All values in the table were calculated with PBE+D3(BJ) using VASP. They cover the substitution energy and density of states near the Fermi level of 10 antimony-doped crystals that contain sulfur.

```
crystal      crystal structure                      defect  substitution energy (eV)  DOS within 0.4 eV of the Fermi level (states/eV per atom)
Ti4Te3Se3S2               P3m1  Sb-doped, cell of 36 atoms                      0.83                                                       0.67
TaNbSeS3                  P3m1  Sb-doped, cell of 24 atoms                      4.01                                                       0.53
Hf2TeSe2S                 P3m1  Sb-doped, cell of 24 atoms                      1.24                                                       0.48
TaNbW2S8                  Pmm2  Sb-doped, cell of 24 atoms                      4.05                                                       0.36
TiSnSe2S2                 P2/m  Sb-doped, cell of 24 atoms                      0.37                                                       0.30
Pt2TeSe2S                   Pm  Sb-doped, cell of 24 atoms                     -0.09                                                       0.28
NbMo3S8                   Pmm2  Sb-doped, cell of 24 atoms                      2.16                                                       0.27
NbWS4                      R3m  Sb-doped, cell of 24 atoms                      4.79                                                       0.24
MoSnSe2S2                 P3m1  Sb-doped, cell of 24 atoms                      0.42                                                       0.23
Hf3TeSe4S                 P3m1  Sb-doped, cell of 36 atoms                      1.24                                                       0.20
```

Of all entries, the density of states near the Fermi level is highest for Sb-doped Ti4Te3Se3S2, at 0.67 states/eV per atom, and lowest for Sb-doped Hf3TeSe4S, at 0.20 states/eV per atom. In this set, knowing the substitution energy gives no useful indication of the density of states near the Fermi level.